We calculate band gap and formation energy for 10 crystals of space group Cc that contain arsenic with PBEsol, using VASP, and list them below. The calculations do not produce the mean atomic mass. The formula determines it.

<table>
<tr><th>crystal</th><th>mean atomic mass (u)</th><th>band gap (eV)</th><th>formation energy (eV/atom)</th></tr>
<tr><td>GaAlAs2</td><td>61.64</td><td>0.9</td><td>−0.3635</td></tr>
<tr><td>Al3InAs4</td><td>61.93</td><td>1.2</td><td>−0.3664</td></tr>
<tr><td>VNiAsO6</td><td>31.17</td><td>0.9</td><td>−1.5452</td></tr>
<tr><td>In3AsP2</td><td>80.22</td><td>0.2</td><td>−0.1975</td></tr>
<tr><td>BaAsBr</td><td>97.39</td><td>0.0</td><td>−1.0364</td></tr>
<tr><td>Al3Sb2As</td><td>66.56</td><td>1.1</td><td>−0.2044</td></tr>
<tr><td>GaAgAsBr</td><td>83.10</td><td>0.0</td><td>−0.2171</td></tr>
<tr><td>GaIn2As3</td><td>87.35</td><td>0.0</td><td>−0.2268</td></tr>
<tr><td>Ga3AsP2</td><td>57.67</td><td>1.3</td><td>−0.3713</td></tr>
<tr><td>Al3AsP2</td><td>36.30</td><td>1.4</td><td>−0.5250</td></tr>
</table>

Replacing one element by the next one down its group lowers the band gap each time: Al3AsP2 1.4 eV, Ga3AsP2 1.3 eV, In3AsP2 0.2 eV. Crystals with a larger band gap tend to have a lower mean atomic mass. Not every pair follows the rule. The band gap of Al3InAs4 is larger than that of VNiAsO6, 1.2 eV against 0.9 eV, yet its mean atomic mass, 61.93 u, is higher than that of VNiAsO6, 31.17 u. Crystals that contain aluminium (4 in the table) average 1.1 eV in band gap, against 0.4 eV for the others. Band gaps from PBEsol usually come out smaller than measured ones.